**Lattice parameter c and density of crystals of space group Amm2**

The following data cover 11 crystals of space group Amm2. For each crystal they give the lattice parameter c and density, calculated with PBEsol+D3 in SIESTA 5.4.2.

| crystal | c (Å) | density (g/cm³) |
|---|---|---|
| MgSn3O4 | 9.14 | 5.46 |
| AlGa3Bi2P2 | 11.85 | 5.84 |
| Mg3CdSe4 | 10.05 | 3.81 |
| In4SbAs3 | 12.38 | 5.63 |
| Ga2In2SbP3 | 11.73 | 4.89 |
| SnH5CI3N2 | 8.80 | 3.85 |
| Mg3CdO4 | 8.20 | 3.81 |
| AlGa3As2P2 | 11.12 | 4.33 |
| NaLiMg2F6 | 9.68 | 3.07 |
| AlGa3Sb2P2 | 11.60 | 4.64 |
| SnH5CBr3N2 | 8.50 | 3.40 |

In4SbAs3 shows the largest lattice parameter c in the table, with 12.38 Å. Mg3CdO4 lies at the other end, with 8.20 Å. Where the density is higher, the lattice parameter c is usually larger as well. MgSn3O4 runs against this tendency when compared with AlGa3As2P2. Its density is higher, with 5.46 g/cm³ as opposed to 4.33 g/cm³. Its lattice parameter c, however, is smaller, with 9.14 Å as opposed to 11.12 Å. Another exception involves Mg3CdO4 and NaLiMg2F6. Here Mg3CdO4 has a higher density, 3.81 g/cm³ versus 3.07 g/cm³. Its lattice parameter c of 8.20 Å is still smaller than the 9.68 Å of NaLiMg2F6. Crystals that contain antimony number 3 in this table. Their mean lattice parameter c is 11.90 Å, compared with 9.67 Å for the others. These calculations leave open whether each crystal can be prepared. A number of them exist only on paper.